Films that contain oxygen and their band gap and surface energy

For 19 films that contain oxygen, band gap and surface energy were calculated with GPAW at the PBEsol level, and the results are collected below.

| crystal | crystal structure | film | band gap (eV) | surface energy (J/m²) |
|---|---|---|---|---|
| NbAlO4(100) | C2/m | 5.8 Å | 3.7 | 0.7 |
| LuNbO4(001) | P2/c | 10.4 Å | 3.3 | 1.0 |
| Y2HfO5(001) | Cmcm | 16.1 Å | 3.2 | 1.4 |
| TeO2(001) | P4_32_12 | 11.2 Å | 3.0 | 0.2 |
| HfTiO4(110) | I4_1md | 9.4 Å | 3.0 | 1.0 |
| HfO2(100) | Pca2_1 | 10.5 Å | 2.2 | 2.9 |
| MgO(110) | rock salt | 8.9 Å | 2.1 | 2.3 |
| ZrSO(001) | P2_13 | 11.4 Å | 1.9 | 1.5 |
| TaNO(001) | P2_1/c | 7.7 Å | 1.8 | 1.9 |
| RbTlO(100) | P4/nmm | 5.1 Å | 1.3 | 0.1 |
| SnO2(110) | I4_1/amd | 4.3 Å | 1.3 | 1.5 |
| LaAgSO(100) | P4/nmm | 8.1 Å | 1.2 | 0.9 |
| MgZnCdO3(11-20) | P3m1 | 6.2 Å | 1.0 | 1.4 |
| TaCrO4(110) | I4_1md | 7.0 Å | 0.7 | 1.4 |
| Ca4P2O(100) | I4/mmm | 11.1 Å | 0.2 | 1.0 |
| CoPtO2(11-20) | R-3m | 8.4 Å | 0.0 | 1.9 |
| IrO2(001) | rutile | 9.5 Å | 0.0 | 2.7 |
| CsO2(001) | I4/mmm | 7.1 Å | 0.0 | 0.1 |
| NbWO4(010) | Cmmm | 7.0 Å | 0.0 | 1.1 |

As far as this table goes, knowing the band gap says little about the surface energy.